### Calculated outward shift of the neighbours and gap between filled and empty levels of point defects in crystals that contain oxygen

Below are the outward shift of the neighbours and gap between filled and empty levels of 14 point defects in crystals that contain oxygen. They were calculated with r2SCAN+D3(BJ). The program was VASP.

\begin{tabular}{lrrrr}
\hline
crystal & crystal structure & defect & mean outward shift of neighbours (Å) & gap between filled and empty levels (eV) \\
\hline
ZnCdH4O4 & P2/m & O vacancy (3-fold site), cell of 29 atoms & -0.90 & 3.351 \\
AgNO2 & Imm2 & N vacancy, cell of 31 atoms & -0.58 & 0.569 \\
BiC2O3 & C2/m & O vacancy (1-fold site), cell of 35 atoms & -0.27 & 1.856 \\
BaP2H4O4 & Ccce & O vacancy, cell of 43 atoms & -0.22 & 3.989 \\
Hg2SO4 & P2/c & Hg vacancy, cell of 27 atoms & -0.06 & 2.024 \\
Al2CdSnO6 & P-3m1 & O vacancy (next to 3 Al), cell of 29 atoms & -0.04 & 0.141 \\
MgSn3O4 & I4mm & Sn-on-Mg antisite, cell of 32 atoms & -0.03 & 1.255 \\
MgSnO2 & Pm & Mg-on-Sn antisite (site 1 of 3), cell of 24 atoms & 0.03 & 1.675 \\
As3H5O10 & P-1 & H vacancy (site 1 of 3), cell of 35 atoms & 0.08 & 1.014 \\
Mg2H2O3 & P-3m1 & H vacancy, cell of 27 atoms & 0.08 & 0.650 \\
CdH2O2 & P-3m1 & Cd vacancy, cell of 29 atoms & 0.23 & 0.000 \\
BiBrO & P4/nmm & Bi vacancy, cell of 23 atoms & 0.24 & 0.000 \\
ZrO2 & CdI2 type & Zr vacancy, cell of 26 atoms & 0.40 & 0.000 \\
HgO & P3\_121 & Hg vacancy, cell of 23 atoms & 0.54 & 0.282 \\
\hline
\end{tabular}

As a rule, a larger gap between filled and empty levels goes with a smaller outward shift of the neighbours in this table. Compare the Mg-on-Sn antisite in MgSnO2 with the N vacancy in AgNO2. The gap between filled and empty levels is larger for the Mg-on-Sn antisite in MgSnO2 (1.675 eV against 0.569 eV). The outward shift of the neighbours is larger for the Mg-on-Sn antisite in MgSnO2 (0.03 Å against -0.58 Å). This runs against the tendency. Likewise, the H vacancy in As3H5O10 has a larger gap between filled and empty levels than the O vacancy in Al2CdSnO6, with 1.014 eV against 0.141 eV. Despite this, the outward shift of the neighbours of the H vacancy in As3H5O10 is larger than that of the O vacancy in Al2CdSnO6, with 0.08 Å against -0.04 Å.